# Crystals that contain iridium compared by mean nearest-neighbour distance and density of states near the Fermi level

The table below gives the mean nearest-neighbour distance and density of states near the Fermi level of 9 crystals that contain iridium, calculated with vdW-DF-cx in SIESTA. Unlike the other columns, the mean atomic mass needs no calculation, since the formula alone fixes it.

```
crystal      structure  mean nearest-neighbour distance (Å)  DOS within 0.2 eV of the Fermi level (states/eV per atom)  mean atomic mass (u)
PdIrO2            R-3m                                 2.02                                                        0.3                  82.7
AlIrBi2O6       P4/mmm                                 2.08                                                        0.3                  73.3
K2IrF6           P-3m1                                 2.15                                                        0.8                  42.7
Al3NiIrRu         P3m1                                 2.54                                                        0.4                  72.2
Ti3Ir            Pm-3n                                 2.56                                                        1.4                  84.0
Al3Ir5            Cmmm                                 2.60                                                        0.8                 130.3
IrRu           WC type                                 2.67                                                        0.9                 146.6
FeIr3       Cu3Au type                                 2.68                                                        1.4                 158.1
CaIr2      cubic Laves                                 2.81                                                        1.0                 141.5
```

Of all the crystals listed, CaIr2 has the largest mean nearest-neighbour distance (2.81 Å) and PdIrO2 the smallest (2.02 Å). In most cases, going to a crystal with a higher density of states near the Fermi level also brings a larger mean nearest-neighbour distance. The tendency does not hold everywhere. Take Ti3Ir and IrRu: Ti3Ir has the higher density of states near the Fermi level, 1.4 states/eV per atom against 0.9 states/eV per atom, but its mean nearest-neighbour distance of 2.56 Å is smaller than the 2.67 Å of IrRu.